**Computed maximum atomic spin moment and maximum gap near the Fermi level of point defects in crystals that contain nitrogen**

The maximum atomic spin moment and maximum gap near the Fermi level of 8 point defects in crystals that contain nitrogen were calculated with PBE+D3(BJ) in CP2K and are listed below. Structures: relaxed with PBE before these calculations.

| crystal | crystal structure | defect | max. spin moment of an atom (μB) | max. gap near the Fermi level (eV) |
|---|---|---|---|---|
| NaH2N | Fddd | C-doped, cell of 32 atoms | 0.9 | 1.427 |
| SiGe5N8 | Pm | N vacancy (site 1 of 8), cell of 27 atoms | 0.3 | 1.082 |
| GaN | zinc blende | Ga vacancy, cell of 31 atoms | 0.7 | 0.901 |
| Mg4Si3SnN8 | C2 | Mg-on-Si antisite (site 2 of 2), cell of 32 atoms | 0.4 | 2.583 |
| AlN | wurtzite | H interstitial, cell of 37 atoms | 0.6 | 1.929 |
| Si5GeN8 | Pm | N vacancy (site 1 of 8), cell of 27 atoms | 0.5 | 1.318 |
| Na3BN2 | P2_1/c | Ge-doped, cell of 24 atoms | 0.3 | 0.574 |
| AlIn3N4 | Pm | In vacancy (site 2 of 3), cell of 31 atoms | 0.8 | 0.221 |

The maximum atomic spin moment does not follow the maximum gap near the Fermi level in any clear way. Average maximum gap near the Fermi level of the 3 crystals that contain silicon: 1.661 eV. Of the others: 1.010 eV.